## Volume per atom and formation energy for crystals that contain samarium

Calculations with PBE in VASP gave the volume per atom and formation energy shown here. The table contains 12 crystals that contain samarium. The mean atomic mass is not a result of the calculations. It follows from the formula.

| crystal | volume per atom (Å³) | formation energy (eV/atom) | mean atomic mass (u) |
|---|---|---|---|
| Sm3Fe2Si2Ge (Cmcm) | 19.81 | -0.605 | 86 |
| SmScNi2Pb (P4_2/mnm) | 19.60 | -0.435 | 104 |
| SmCo4Ni5Ge4 (I4/mcm) | 13.23 | -0.326 | 69 |
| Sm2V2Ni3Ge3 (Ibam) | 17.21 | -0.302 | 80 |
| SmMn2C2 (Fddd) | 11.86 | -0.239 | 57 |
| Sm2Co12Ni9B6 (Fm-3m) | 10.57 | -0.228 | 55 |
| PrSm2Mn2Sn2 (Cmcm) | 25.67 | -0.187 | 113 |
| Sm3NiHg10 (Pmmm) | 24.23 | -0.173 | 180 |
| Sm3Y3V3Fe20 (R3m) | 15.16 | -0.023 | 69 |
| Ca2SmZn9Fe6 (P6/mmm) | 16.70 | -0.023 | 64 |
| SmCr2AlCu2 (P6/mmm) | 17.03 | -0.001 | 68 |
| La2SmCo11 (Immm) | 16.25 | 0.019 | 77 |

The largest value of the volume per atom is 25.67 Å³, for PrSm2Mn2Sn2. The smallest is 10.57 Å³, for Sm2Co12Ni9B6. In most cases, the crystal with the higher mean atomic mass also has the larger volume per atom. Some pairs break this pattern. SmCo4Ni5Ge4 and Ca2SmZn9Fe6 form an exception. The mean atomic mass of SmCo4Ni5Ge4 is 69 u, against 64 u for Ca2SmZn9Fe6. The volume per atom of SmCo4Ni5Ge4 is 13.23 Å³, which is smaller than the 16.70 Å³ of Ca2SmZn9Fe6. Split the table by whether the crystals contain cobalt. The 3 that do have a mean volume per atom of 13.35 Å³. The others average 18.59 Å³.

Whether all of these crystals can be produced is not settled by these calculations. Some are known only as computed structures.